Table of outward shift of the neighbours and defect formation energy for point defects in crystals that contain phosphorus

This data set lists the outward shift of the neighbours and defect formation energy of 10 point defects in crystals that contain phosphorus, all calculated with SevenNet-l3i5 in SevenNet.

```
crystal    crystal structure                                                      defect  mean outward shift of neighbours (Å)  defect formation energy (eV)
GaBP2                    R3m                           P-on-B antisite, cell of 28 atoms                                  0.24                         0.125
Al2InP3                 Pmm2                   P vacancy (site 4 of 4), cell of 23 atoms                                  0.18                         4.172
Al5GaAsP5               Pmm2  Al-on-P antisite (next to 2 Al and 2 Ga), cell of 24 atoms                                  0.15                         2.650
Ga6As5P                 P3m1                  As vacancy (site 1 of 5), cell of 35 atoms                                  0.02                         2.557
GaIn3As3P               Amm2        As vacancy (next to 2 Ga and 2 In), cell of 31 atoms                                  0.01                         2.579
Al2Ga2PN3               Pmm2           Al-on-Ga antisite (next to 4 N), cell of 32 atoms                                 −0.06                        −1.933
In8As7P                I-42m            P-on-As antisite (site 2 of 3), cell of 32 atoms                                 −0.07                        −0.061
AlIn2P3                 P3m1         P vacancy (next to 3 Al and 1 In), cell of 23 atoms                                 −0.17                         3.531
Al2SbP                 P-4m2                                Al vacancy, cell of 31 atoms                                 −0.18                         1.857
AlGaSbP                  R3m                                Sb vacancy, cell of 27 atoms                                 −0.37                         1.730
```

Among the crystals listed, the largest outward shift of the neighbours belongs to the P-on-B antisite in GaBP2 (0.24 Å) and the smallest outward shift of the neighbours to the Sb vacancy in AlGaSbP (−0.37 Å). No clear trend connects the outward shift of the neighbours with the defect formation energy here.